The table brings together 11 films that contain aluminium and their ionisation energy, minimum direct gap and mean nearest-neighbour distance, every figure the result of a calculation with PBE, run in the unnamed plane-wave code.

| crystal | crystal structure | film | ionisation energy (eV) | minimum direct gap (eV) | mean nearest-neighbour distance (Å) |
|---|---|---|---|---|---|
| AlGa4InN6(010) | Cm | 9.8 Å | 6.02 | 1.63 | 1.920 |
| AlBN2(010) | – | 10 Å, Al at the surface | 5.23 | 2.21 | 1.664 |
| AlGaInAs3(010) | Imm2 | 4.2 Å | 5.21 | 1.35 | 2.463 |
| AlGaBAs3(11-20) | P3m1 | 9.6 Å | 4.96 | 0.90 | 2.262 |
| AlGaIn2P4(010) | Cm | 8.1 Å | 5.42 | 1.63 | 2.412 |
| ScAlB2N4(010) | – | 10 Å, Sc at the surface | 3.44 | 1.41 | 1.676 |
| Al3AsN2(100) | Imm2 | 6.6 Å | 5.30 | 1.99 | 1.947 |
| Al2Ga2SbAs3(11-20) | R3m | 8.3 Å | 4.99 | 1.25 | 2.491 |
| AlGaCu2O4(11-20) | P-3m1 | 4.4 Å | 4.71 | 0.84 | 1.832 |
| GaAlN2(11-20) | P3m1 | 4.8 Å | 5.44 | 1.53 | 1.853 |
| Sc3Al2N5(100) | C2/m | 13.9 Å | 4.50 | 1.24 | 2.039 |

The ionisation energy spans the range from 3.44 eV for ScAlB2N4(010) to 6.02 eV for AlGa4InN6(010). A higher ionisation energy tends to go with a larger minimum direct gap in this table. One pair that breaks the pattern is AlGaBAs3(11-20) and ScAlB2N4(010). Although AlGaBAs3(11-20) has a higher ionisation energy (4.96 eV, compared with 3.44 eV for ScAlB2N4(010)), its minimum direct gap is smaller (0.90 eV, compared with 1.41 eV). A further exception comes from GaAlN2(11-20) and AlBN2(010). The ionisation energy of GaAlN2(11-20) is higher, 5.44 eV compared with 5.23 eV, but its minimum direct gap of 1.53 eV is smaller than the 2.21 eV found for AlBN2(010). Although AlGaInAs3(010) and Al3AsN2(100) barely differ in ionisation energy (5.21 eV and 5.30 eV), their minimum direct gap is clearly different (1.35 eV and 1.99 eV). Those 3 crystals that contain indium come out at 5.55 eV for the mean ionisation energy, and the remaining crystals at 4.82 eV.